We report the maximum atomic spin moments of 6 crystals of three elements, calculated at the LDA level with CP2K. The structures used here come from relaxations with PBE. The formula alone determines the mean atomic mass listed in the table.

```
crystal	structure	mean atomic mass (u)	max. spin moment of an atom (μB)
Mg3CuO4	P2/m	25.06	0.00
TiVO4	Pmn2_1	27.13	1.03
V2AlO4	I4_1/amd	27.55	2.13
GeNi2O4	spinel	36.29	1.53
MnCoP	Pnma	48.28	2.97
BiFeO3	P4mm	62.56	4.06
```

Crystals with a higher mean atomic mass tend to have a larger maximum atomic spin moment as well. For GeNi2O4 and V2AlO4, the trend is reversed: 36.29 u against 27.55 u in mean atomic mass, but 1.53 μB against 2.13 μB in maximum atomic spin moment, so the maximum atomic spin moment of GeNi2O4 is smaller. With 4.06 μB, the maximum atomic spin moment of BiFeO3 is the largest in the set. At the other end, Mg3CuO4 has 0.00 μB.